# Results for crystals that contain manganese: shear modulus, elastic constant C11, bulk modulus and degree of spin polarisation near the Fermi level

The table below lists the shear modulus, elastic constant C11, bulk modulus and degree of spin polarisation near the Fermi level of 8 crystals that contain manganese, calculated with PBE in the unnamed code.

```
crystal   structure  shear modulus (GPa)  C11 (GPa)  bulk modulus (GPa)  degree of spin polarisation (%)
MnSi          P2_13                142.9      394.7              206.80                            55.02
Ti2MnRu      P4/mmm                 86.2      351.7              190.33                            43.62
MnCo      CsCl type                106.0      299.9              197.74                            83.66
Mn2CoSi       F-43m                101.6      290.4              216.12                            99.55
MnFeNi6       Fm-3m                 98.2      269.6              187.65                            39.11
MnCoNi6      P4/mmm                 96.0      266.2              187.60                            64.68
MnNi3    Cu3Au type                 93.9      248.9              175.10                             3.82
MnRh2Sn     Heusler                 37.4      180.4              171.90                            13.56
```

On the whole, the bulk modulus tended to be higher where the degree of spin polarisation near the Fermi level was higher. The trend did not hold for MnCoNi6 and Ti2MnRu: MnCoNi6 had the higher degree of spin polarisation near the Fermi level (64.68 %, against 43.62 % for Ti2MnRu), but its bulk modulus, 187.60 GPa, was lower than that of Ti2MnRu, 190.33 GPa. Mn2CoSi came out with the highest degree of spin polarisation near the Fermi level, 99.55 %, while MnNi3 had the lowest degree of spin polarisation near the Fermi level, 3.82 %.